I used the unnamed code with r2SCAN to calculate the densities of states near the Fermi level of the 8 crystals of space group Cmmm in this table. Structure relaxation was done earlier, with PBE. The mean atomic mass column comes straight from the formula, not from the calculations.

| crystal | DOS within 0.2 eV of the Fermi level (states/eV per atom) | mean atomic mass (u) |
|---|---|---|
| TiRuO4 | 0.39 | 35.5 |
| Cu2AgF4 | 0.43 | 44.4 |
| TaNbO4 | 0.46 | 56.3 |
| VTeO | 0.52 | 64.8 |
| NbTeO | 0.64 | 78.8 |
| TaBiSe2O2 | 0.31 | 96.6 |
| BiSbTe2O2 | 0.34 | 103.0 |
| TaTeO | 0.55 | 108.2 |

The density of states near the Fermi level ranges from 0.31 states/eV per atom for TaBiSe2O2 to 0.64 states/eV per atom for NbTeO. The mean atomic mass and the density of states near the Fermi level do not appear to be related in any clear way here. I split the table: the 4 crystals that contain tellurium average 0.51 states/eV per atom in density of states near the Fermi level, the remaining ones 0.40 states/eV per atom.